Density of states near the Fermi level, band gap, mean nearest-neighbour distance and density computed for crystals that contain oxygen

Table 1 gives calculated values of density of states near the Fermi level, band gap, mean nearest-neighbour distance and density for 11 crystals that contain oxygen. The calculations used PBEsol and were run in Quantum ESPRESSO 7.5.

```
crystal                    DOS within 0.2 eV of the Fermi level (states/eV per atom)  band gap (eV)  mean nearest-neighbour distance (Å)  density (g/cm³)
LiWO2 (R-3m)                                                                   0.214          0.000                                2.068           10.384
Li2NbBiO6 (P4/m)                                                               0.046          0.000                                2.067            5.672
TaSO (Cmmm)                                                                    0.484          0.000                                2.170            8.390
Mg2AgH3O (P4/mmm)                                                              0.076          0.000                                2.012            3.714
TiNbO4 (Imm2)                                                                  0.599          0.000                                1.886            3.169
Ca2NbFeO6 (P4/mmm)                                                             0.291          0.000                                2.042            4.655
ZnCdSn2O4 (P4/mmm)                                                             0.177          0.000                                2.375            7.210
Hf2NbO6 (P-3m1)                                                                0.683          0.000                                2.160            9.640
CaRuO3 (cubic perovskite)                                                      0.506          0.000                                2.095            5.418
SrHf3O6 (P4/mmm)                                                               0.502          0.000                                2.186            8.893
SrRuO3 (I4/mcm)                                                                0.535          0.000                                2.085            6.610
```

Across the table, the density is highest for LiWO2 and lowest for TiNbO4. The two values are 10.384 g/cm³ and 3.169 g/cm³. Crystals with a larger mean nearest-neighbour distance tend to have a higher density. The trend does not hold for ZnCdSn2O4 relative to LiWO2. The mean nearest-neighbour distance is larger for ZnCdSn2O4 (2.375 Å) than for LiWO2 (2.068 Å). The density of ZnCdSn2O4 (7.210 g/cm³) is nonetheless lower than that of LiWO2 (10.384 g/cm³). LiWO2 and Li2NbBiO6 have nearly the same mean nearest-neighbour distance, 2.068 Å and 2.067 Å. Their densities differ clearly, at 10.384 g/cm³ and 5.672 g/cm³. Not every crystal considered here is known to be producible. Calculations of this type cannot decide that question, and some of the crystals exist only in theory.